**Calculated volume per atom and net spin moment per atom for a set of crystals of space group P2/m that contain sulfur**

The table lists the volume per atom and net spin moment per atom of 7 crystals of space group P2/m that contain sulfur, calculated at the PBEsol level with VASP. The mean atomic mass is not a computed quantity but follows directly from the chemical formula.

| crystal | volume per atom (Å³) | mean atomic mass (u) | net moment per atom (μB) |
|---|---|---|---|
| HfCrAgS4 | 19.3 | 66.7 | 0.428 |
| ZrCrAgS4 | 19.4 | 54.2 | 0.425 |
| TiCrAgS4 | 18.0 | 48.0 | 0.413 |
| Nb4MnC2S4 | 13.9 | 52.6 | 0.151 |
| HfTi2VS8 | 18.3 | 48.5 | 0.070 |
| Li2TiNiS4 | 15.2 | 31.1 | 0.048 |
| TaFeS2O2 | 14.5 | 55.5 | 0.000 |

In general, the net spin moment per atom is larger where the volume per atom is larger, although the relation is not strict. A counterexample is given by Li2TiNiS4 and Nb4MnC2S4. With a volume per atom of 15.2 Å³, Li2TiNiS4 exceeds Nb4MnC2S4 (13.9 Å³) in this respect, but its net spin moment per atom, 0.048 μB, is smaller than the 0.151 μB found for Nb4MnC2S4. Among the crystals considered, ZrCrAgS4 has the largest volume per atom (19.4 Å³), while Nb4MnC2S4 has the smallest (13.9 Å³).